### Calculated transverse speed of sound and formation energy for crystals that contain iridium

Here we turn to 17 crystals that contain iridium. Their transverse speed of sound and formation energy, as calculated with MACE-MPA-0 in MACE, are listed in the table that follows.

```
crystal      structure  transverse speed of sound (km/s)  formation energy (eV/atom)
NiIr             Fd-3m                               2.9                        0.05
Al4Ni2CuIr        Pmm2                               2.9                       -0.62
Ga4CoIr3         Im-3m                               1.9                       -0.35
CdIrO3            Cmcm                               2.0                       -0.94
Ir4SiGe           R-3m                               2.3                       -0.28
IrRu3O8           P2/m                               3.1                       -1.12
Cu2Ir           I4/mmm                               2.0                        0.15
Hf2NiIr         P4/mmm                               1.4                       -0.68
Co2PdIrSi8      P4/mmm                               2.5                       -0.42
Co2NiCu3Ir2         P2                               2.5                        0.11
TaPtIrW           Pmm2                               2.4                       -0.43
Ir3O8             Cmmm                               3.2                       -0.65
Fe5Rh4Ir          P4/m                               2.3                       -0.02
Ca2LaIrO6          R-3                               2.8                       -2.44
CuIr2           I4/mmm                               2.6                        0.10
NiIrSi2             Pm                               2.9                       -0.60
IrRu5              R32                               4.0                       -0.03
```

For these crystals, knowing the transverse speed of sound tells us little about the formation energy, since the two are not clearly related here. The formation energy is highest for Cu2Ir, where it reaches 0.15 eV/atom, and lowest for Ca2LaIrO6, where it comes to -2.44 eV/atom.